# Crystals that contain tantalum: band gaps

For 8 crystals that contain tantalum, the table gives the band gaps as calculated with PBEsol+U in VASP. The structures used here are those relaxed with PBE. Mean atomic masses are obtained from the formulas, independently of any calculation.

```
crystal	band gap (eV)	mean atomic mass (u)
Hf2TiTaO8 (P-4m2)	0.0	59.5
TiTa2SnO8 (I-42m)	0.6	54.7
YTiTa2O8 (C2)	1.5	52.2
YScTa2O8 (C2)	3.7	52.0
TaNbO5 (Cm)	2.1	50.6
TaVO4 (Cmmm)	0.0	49.3
TiTaMn2O6 (R3)	0.0	43.5
TaNb2VO10 (P1)	1.8	41.3
```

Of the crystals in the table, 4 contain titanium. Their mean band gap is 0.5 eV, against 1.9 eV for the remaining ones. Sorting by the band gap does not give any clear pattern in the mean atomic mass.